# Table of distance to the site's neighbours and substitution energy for point defects in crystals that contain tantalum

Listed here are 9 point defects in crystals that contain tantalum and their distance to the site's neighbours and substitution energy, each value calculated by VASP 6.6.1 with PBEsol.

```
crystal	crystal structure	defect	mean distance to neighbours (Å)	substitution energy (eV)
TaN	WC type	Hf-doped, cell of 36 atoms	2.2477	-0.3
ScTaO4	I4_1md	Ti-doped, cell of 36 atoms	1.9860	2.0
TiTa3C4	P4/mmm	Zr-doped, cell of 32 atoms	2.2627	0.3
TaNb5As3P3	C2	Se-doped, cell of 36 atoms	2.5937	0.5
TaCuS3	Pnma	W-doped, cell of 40 atoms	2.5028	1.8
TaNbC2	P4/mmm	Hf-doped, cell of 32 atoms	2.2400	-0.9
La2TaNbO8	C2	As-doped, cell of 24 atoms	2.5320	7.3
Ta	bcc	Mg-doped, cell of 32 atoms	2.8815	1.2
TiTaAl6	Cmmm	Zr-doped, cell of 32 atoms	2.8572	-0.2
```

Of all entries, Mg-doped Ta has the largest distance to the site's neighbours, 2.8815 Å, and Ti-doped ScTaO4 the smallest distance to the site's neighbours, 1.9860 Å. Distance to the site's neighbours and substitution energy are not clearly related here. Distance to the site's neighbours is almost the same for W-doped TaCuS3 and As-doped La2TaNbO8, 2.5028 Å and 2.5320 Å, while substitution energy differs clearly: 1.8 eV against 7.3 eV.